For 7 point defects in crystals that contain tin, density of states near the Fermi level and distance to the site's neighbours were calculated with PBEsol in the unnamed code and are tabulated below.

```
crystal    crystal structure                            defect  DOS within 0.4 eV of the Fermi level (states/eV per atom)  mean distance to neighbours (Å)
Si3Ge3SnC               Pmm2         B-doped, cell of 32 atoms                                                       0.15                             2.08
Au5Sn                    R32        Lu-doped, cell of 24 atoms                                                       0.32                             2.97
Si4Ge5Sn                 R3m        Al-doped, cell of 40 atoms                                                       0.09                             2.44
Sn                   diamond                          6.25% Al                                                       0.20                             2.68
Ge2Sn3                    Cm                          8.33% Si                                                       0.44                             2.91
SiGe2Sn                 P3m1        Sb-doped, cell of 32 atoms                                                       0.25                             2.67
CuSn3O4                    –  F-doped, sheet, cell of 32 atoms                                                       0.14                             2.38
```

Values of distance to the site's neighbours run from 2.08 Å (B-doped Si3Ge3SnC) up to 2.97 Å (Lu-doped Au5Sn). Where the distance to the site's neighbours is larger, the density of states near the Fermi level is usually higher too. An exception: Al-doped Si4Ge5Sn has the larger distance to the site's neighbours (2.44 Å against 2.08 Å for B-doped Si3Ge3SnC) but a lower density of states near the Fermi level (0.09 states/eV per atom against 0.15 states/eV per atom). For the 3 entries that contain silicon, the mean distance to the site's neighbours comes to 2.40 Å, compared with 2.74 Å for the rest.